The net spin moment per atom and mean nearest-neighbour distance of films with (110) faces

What follows is a table of 7 films with (110) faces with their net spin moment per atom and mean nearest-neighbour distance, each value calculated with PBEsol in GPAW.

| crystal | crystal structure | film | net moment per atom (μB) | mean nearest-neighbour distance (Å) |
|---|---|---|---|---|
| AlCoCu(110) | half-Heusler | 7.7 Å | 0.5 | 2.3497 |
| MnAlFe2(110) | Heusler | 6.0 Å | 1.0 | 2.3947 |
| Al2CoCu(110) | P4/mmm | 4.0 Å | 0.2 | 2.4726 |
| Mn2CdSi(110) | P4/mmm | 5.8 Å | 1.3 | 2.5060 |
| MnAl(110) | P4/mmm | 15.5 Å | 1.2 | 2.5692 |
| MnGa(110) | P4/mmm | 15.1 Å | 1.3 | 2.5903 |
| MnTe(110) | rock salt | 7.9 Å | 2.3 | 2.7206 |

The mean nearest-neighbour distance and the net spin moment per atom broadly go together here, so that a larger mean nearest-neighbour distance usually comes with a larger net spin moment per atom. Not every pair fits, though. Al2CoCu(110) has a mean nearest-neighbour distance of 2.4726 Å and AlCoCu(110) one of 2.3497 Å, so Al2CoCu(110) is the one with the larger mean nearest-neighbour distance, and still its net spin moment per atom of 0.2 μB is smaller than the 0.5 μB of AlCoCu(110).